### Results for crystals that contain barium: maximum zone-centre phonon frequencies without LO shift

We calculated the maximum zone-centre phonon frequencies without LO shift of 14 crystals that contain barium with rigid-ion Morse in LAMMPS 22 Jul 2025 and give the results in the table. The mean atomic mass is not a calculated result. It follows directly from the formula.

\begin{tabular}{lrrr}
\hline
crystal & structure & max. phonon at Γ, no LO shift (cm⁻¹) & mean atomic mass (u) \\
\hline
Ba3SrSn2O8 & Amm2 & 818 & 61.79 \\
Ba4TiSnO8 & C2/m & 700 & 60.28 \\
Ba3ZrSn2O9 & P4/mmm & 863 & 58.98 \\
Ba7CaSn8O24 & Pm-3m & 835 & 58.38 \\
Ba2SrSn3O9 & P4/mmm & 736 & 57.49 \\
Ba3MgSn4O12 & Pmm2 & 846 & 55.16 \\
BaCaSnO4 & Cmc2\_1 & 853 & 51.44 \\
Ba2ZrTiO6 & Fm-3m & 856 & 50.97 \\
BaCa2Sn3O9 & P4/mmm & 797 & 47.84 \\
BaTiO3 & cubic perovskite & 644 & 46.64 \\
BaFe2SnO6 & R3 & 802 & 46.37 \\
BaCaZr2O6 & Cmcm & 919 & 45.59 \\
BaZrTi2O7 & Imma & 1095 & 39.66 \\
BaTiAl2O6 & I-42m & 822 & 33.52 \\
\hline
\end{tabular}

- The maximum zone-centre phonon frequencies without LO shift do not follow the mean atomic masses in any clear way in these data.
- The maximum zone-centre phonon frequency without LO shift ranges from 644 cm⁻¹ for BaTiO3 up to 1095 cm⁻¹ for BaZrTi2O7.
- Averaged over the 4 crystals that contain zirconium, the maximum zone-centre phonon frequency without LO shift is 933 cm⁻¹. Over the rest it is 785 cm⁻¹.